**Change in volume per atom, gap between filled and empty levels and substitution energy of point defects in crystals that contain copper**

The change in volume per atom, gap between filled and empty levels and substitution energy given here for 7 point defects in crystals that contain copper are calculated values, obtained with PBE in VASP 6.6.1.

| crystal | crystal structure | defect | change in volume (%) | gap between filled and empty levels (eV) | substitution energy (eV) |
|---|---|---|---|---|---|
| CuSbS2 | Pnma | Pb-doped, cell of 32 atoms | 1.3 | 0.000 | -0.2 |
| Cu2O | Pn-3m | N-doped, cell of 24 atoms | -0.6 | 0.000 | 2.5 |
| Cu3Ag3N2 | P-4m2 | Cd-doped, cell of 32 atoms | 1.8 | 0.000 | 0.4 |
| GaCuI4 | I-4 | Sn-doped, cell of 30 atoms | 2.8 | 0.117 | 0.9 |
| Cu3AgO2 | R-3m | Li-doped, cell of 24 atoms | -2.8 | 0.710 | -2.4 |
| NaTiCu3Se4 | P-43m | K-doped, cell of 36 atoms | 2.4 | 1.364 | 0.3 |
| AlCuS2 | I-42d | Ga-doped, cell of 32 atoms | 0.3 | 1.475 | 1.0 |

No clear relation between the substitution energy and the gap between filled and empty levels is apparent in this table.

Only neutral defects are considered, and the exchange of atoms is taken to be with the pure elements.